**Table of gap between filled and empty levels and maximum atomic spin moment for point defects in crystals that contain titanium**

Listed below are 8 point defects in crystals that contain titanium together with their gap between filled and empty levels and maximum atomic spin moment, as obtained from calculations with HSE06 in Quantum ESPRESSO. The crystal structures had been relaxed with r2SCAN beforehand.

```
crystal    crystal structure                               defect  gap between filled and empty levels (eV)  max. spin moment of an atom (μB)
TiSi3O8                 P2/m                              12.5% N                                     2.691                              0.62
TiZn2O4               P4_322     H interstitial, cell of 29 atoms                                     1.355                              0.37
TiSiO4                 F-43m            V-doped, cell of 24 atoms                                     1.964                              0.69
TiO2                  P2_1/c         Ti vacancy, cell of 23 atoms                                     1.615                              0.78
Li2Ti6O13               C2/m                              7.69% N                                     1.613                              0.61
BaSrTi2O6               P4mm                              16.7% N                                     0.000                              0.66
Li2TiO3                 C2/c  Li-on-Ti antisite, cell of 36 atoms                                     1.186                              0.61
KLaTi2O6              P4/mmm                              16.7% N                                     0.000                              0.69
```

A similar gap between filled and empty levels does not imply a similar maximum atomic spin moment. For the Ti vacancy in TiO2 and Li2Ti6O13 with 7.69% N, the gap between filled and empty levels is 1.615 eV and 1.613 eV, respectively, while the maximum atomic spin moment is 0.78 μB and 0.61 μB. Knowledge of the gap between filled and empty levels of a crystal in this table gives little indication of its maximum atomic spin moment.